The table listed the distance to the site's neighbours, substitution energy and change in volume per atom of 11 point defects in crystals that contain silicon, calculated with PET-OMat-S in UPET.

```
crystal	crystal structure	defect	mean distance to neighbours (Å)	substitution energy (eV)	change in volume (%)
SiC	zinc blende	Ga-doped, cell of 54 atoms	2.005	2.255	0.90
NiSi2	fluorite	Rh-doped, cell of 48 atoms	2.544	-0.948	-0.21
SiGe	Cm	Ga-doped, cell of 32 atoms	2.449	0.133	0.60
Si4GeC	P3m1	As-doped, −2% biaxial strain in the (0001) plane, cell of 24 atoms	2.353	-0.096	-0.08
TiPdSi2	Pmn2_1	Ge-doped, cell of 32 atoms	2.728	0.406	0.73
CdSiAs2	I-42d	Se-doped, cell of 32 atoms	2.653	-0.024	0.70
Si9Ge	R3m	P-doped, cell of 40 atoms	2.370	0.147	-0.49
MnSiN2	Pna2_1	Sb-doped, cell of 32 atoms	2.014	4.987	3.52
Si7Sn3	R3m	Ga-doped, cell of 40 atoms	2.419	-0.245	-1.14
MoSiC2	P3m1	Ga-doped, cell of 32 atoms	2.026	1.524	1.36
Hf5Si3	P6_3/mcm	Ge-doped, cell of 48 atoms	2.918	0.163	0.18
```

A higher substitution energy mostly went together with a larger change in volume per atom. The tendency did not hold for P-doped Si9Ge and As-doped Si4GeC. With a higher substitution energy (0.147 eV against -0.096 eV), P-doped Si9Ge nevertheless had the smaller change in volume per atom of the two (-0.49 % against -0.08 %). Another exception was found for Ge-doped Hf5Si3 and Se-doped CdSiAs2. Although Ge-doped Hf5Si3 had the higher substitution energy, at 0.163 eV compared with -0.024 eV for Se-doped CdSiAs2, its change in volume per atom (0.18 %) was smaller than that of Se-doped CdSiAs2 (0.70 %).

All defects were neutral. Their energies referred to atoms exchanged with the pure elements.